# Crystals that contain cadmium: calculated elastic constant C44, bulk modulus and volume per atom

For 12 crystals that contain cadmium I calculated the elastic constant C44, bulk modulus and volume per atom with PBE in VASP. The results are in the table that follows.

```
crystal                     C44 (GPa)  bulk modulus (GPa)  volume per atom (Å³)
ZrCdCu2 (Heusler)                  73                 114                16.506
MgCdAg2 (Heusler)                  49                  71                18.941
Mg2CdPCl3 (P4/mmm)                 28                  53                21.926
SrAlCdSi2 (P3m1)                   25                  51                24.310
CdHgS2 (P-4m2)                     24                  53                26.549
CdHg4S5 (I-4m2)                    24                  51                26.840
ZnCd3SeS3 (P3m1)                   16                  54                25.483
Mg3Cd3SeS5 (P3m1)                  16                  53                25.193
MgZnCdSe3 (P3m1)                   15                  48                26.726
Cd2SnSeS2 (P3m1)                   14                  29                28.503
ZnCd2Te3 (P3m1)                    13                  37                33.967
CsCdCl3 (cubic perovskite)         12                  30                30.233
```

ZrCdCu2 has the highest bulk modulus in the table, at 114 GPa, and Cd2SnSeS2 the lowest bulk modulus, at 29 GPa. In general, a higher bulk modulus goes with a smaller volume per atom in this set, with some exceptions. An example against the trend: CdHgS2 has a higher bulk modulus than SrAlCdSi2, 53 GPa compared with 51 GPa, and still a larger volume per atom, 26.549 Å³ compared with 24.310 Å³. The same happens with ZnCd3SeS3 and Mg2CdPCl3. Although ZnCd3SeS3 has the higher bulk modulus (54 GPa versus 53 GPa), its volume per atom is larger: 25.483 Å³ against 21.926 Å³ for Mg2CdPCl3.

Calculations of this kind cannot tell me whether every crystal here can be made, and some are known only on paper.